Maximum atomic spin moment and formation energy for a set of crystals that contain cobalt

The following table gives maximum atomic spin moment and formation energy for each of 17 crystals that contain cobalt, as calculated at the PBE level in VASP.

```
crystal       structure  max. spin moment of an atom (μB)  formation energy (eV/atom)
Co3Cu              Cmmm                              1.67                        0.12
Nb6Zn16FeCo6      Fm-3m                              2.25                       -0.01
FeCoPt             I4mm                              2.84                       -0.08
Mn2Co5RhB2       P4/mbm                              3.38                       -0.11
MnCo3Ge2           Pnma                              3.15                       -0.14
La3In4Co4          C2/m                              1.15                       -0.14
Fe2Co4SiSb         R-3m                              2.74                       -0.15
Al7Co4Rh3          P3m1                              1.30                       -0.20
Mn3CoB2            Fmm2                              1.32                       -0.34
Ta3Co3C           Fd-3m                              0.91                       -0.35
K2LiCoP2           Ibam                              0.01                       -0.40
TaAl2CoNi8       P4/mmm                              0.39                       -0.41
Hf2Co2Sn         P4/mbm                              0.00                       -0.43
Zr3Al2CoB         Fd-3m                              0.00                       -0.55
Zr2Co4Si5          Ibam                              0.00                       -0.57
Li2Co12P7           P-6                              0.00                       -0.65
BaCoSnSe4           I-4                              2.20                       -0.69
```

At the upper end of the formation energy column stands Co3Cu with 0.12 eV/atom. At the lower end stands BaCoSnSe4 with -0.69 eV/atom. There is a general tendency for the maximum atomic spin moment to be larger in crystals whose formation energy is higher. An exception is found in K2LiCoP2 and BaCoSnSe4. The formation energy is -0.40 eV/atom for K2LiCoP2 and -0.69 eV/atom for BaCoSnSe4, so K2LiCoP2 has the higher formation energy, while its maximum atomic spin moment, 0.01 μB, is smaller than that of BaCoSnSe4, 2.20 μB.